Crystals of space group R-3m that contain tellurium compared by maximum zone-centre phonon frequency without LO shift, shear modulus and density

For 6 crystals of space group R-3m that contain tellurium, the table gives the maximum zone-centre phonon frequency without LO shift, shear modulus and density that PBE+D3(BJ) calculations in VASP 6.6.1 yield. We take the mean atomic mass from the chemical formula. No calculation is needed for it.

| crystal | max. phonon at Γ, no LO shift (cm⁻¹) | mean atomic mass (u) | shear modulus (GPa) | density (g/cm³) |
|---|---|---|---|---|
| Bi2Te3 | 141 | 160.2 | 23.24 | 7.9 |
| Bi2Te2Se | 150 | 150.4 | 23.33 | 7.9 |
| Bi2Te2S | 192 | 141.0 | 23.06 | 7.7 |
| Sb4Te5Se | 177 | 120.4 | 25.90 | 6.5 |
| As2Te2Se | 219 | 96.8 | 29.94 | 6.3 |
| Y2Te2S | 240 | 93.0 | 22.16 | 5.4 |

The lowest shear modulus belongs to Y2Te2S (22.16 GPa), the highest shear modulus to As2Te2Se (29.94 GPa). Across the table, the shear modulus and the maximum zone-centre phonon frequency without LO shift vary without any evident connection. On average, the shear modulus is 26.39 GPa for the 3 crystals that contain selenium and 22.82 GPa for the rest. With 23.33 GPa and 23.06 GPa, Bi2Te2Se and Bi2Te2S almost match in shear modulus, yet they reach a maximum zone-centre phonon frequency without LO shift of 150 cm⁻¹ and 192 cm⁻¹.